A survey of crystals of space group P6_3/mmc by calculated density of states near the Fermi level and mean nearest-neighbour distance

Listed below are 9 crystals of space group P6_3/mmc, each with its density of states near the Fermi level and mean nearest-neighbour distance as calculated with PBEsol in GPAW.

```
crystal,DOS within 0.2 eV of the Fermi level (states/eV per atom),mean nearest-neighbour distance (Å)
SrTaTe3,0.450,2.959
Au2Sn,0.348,2.839
V3Sn,1.330,2.589
NiSiGe,0.784,2.517
Zr2InC,0.281,2.496
CoCuPt,1.241,2.451
CoGe,0.940,2.296
ScMoC2,0.623,2.185
TaAl2C2,0.244,2.084
```

At the top of the range in mean nearest-neighbour distance stands SrTaTe3 with 2.959 Å, while TaAl2C2, with 2.084 Å, sits at the bottom. Judging from this table, the mean nearest-neighbour distance says little about the density of states near the Fermi level. NiSiGe and Zr2InC have nearly the same mean nearest-neighbour distance (2.517 Å and 2.496 Å) but clearly different densities of states near the Fermi level (0.784 states/eV per atom and 0.281 states/eV per atom).